For 17 point defects in crystals that contain titanium, change in volume per atom and distance to the site's neighbours were computed using PET-OMAD-S in UPET 0.3.1, and the results are collected below.

| crystal | crystal structure | defect | change in volume (%) | mean distance to neighbours (Å) |
|---|---|---|---|---|
| Hf2Ti2CN | Pm | 12.5% V | -2.354 | 2.096 |
| TiAl4Cu | I4/mmm | 25% Ge | -2.252 | 2.632 |
| HfTiSi4 | F222 | Ta-doped, cell of 36 atoms | -0.937 | 2.693 |
| TiNbSi2Ge2 | C2 | 16.7% W | -0.692 | 2.711 |
| TiNbSiGe | Pmmm | 12.5% Ta | -0.012 | 2.827 |
| Hf5TiC2N4 | C2/m | 10% Zr | 0.275 | 2.289 |
| Ti2CN | C2/m | 25% O | 0.382 | 2.177 |
| Ti3Ta3Al2C4 | P3m1 | 16.7% Ag | 0.725 | 2.386 |
| Ti2AlGa | Pmmm | 25% Ta, +1% biaxial strain in the (001) plane | 0.754 | 2.826 |
| TiTa2NbC4 | P2/m | 12.5% B | 1.039 | 2.231 |
| ZrTi3Si4 | Pm | Mg-doped, cell of 32 atoms | 1.045 | 2.675 |
| HfTi4N5 | R-3m | 20% C | 1.279 | 2.122 |
| ZrTiSi2 | P2_1/m | 12.5% Al | 1.565 | 2.688 |
| Ti3Mo3Si2C4 | P3m1 | 16.7% Hf | 1.948 | 2.194 |
| Ti3TaSi4 | Pmmm | 12.5% Sn | 4.231 | 2.852 |
| Ti2O3 | R-3c | 25% Zr | 6.032 | 2.142 |
| TiSi2 | Cmcm | 12.5% Sb | 6.794 | 2.874 |

Plotted against each other, change in volume per atom and distance to the site's neighbours show no clear pattern for these crystals. The 4 crystals that contain nitrogen have a mean distance to the site's neighbours of 2.171 Å. The others average 2.595 Å.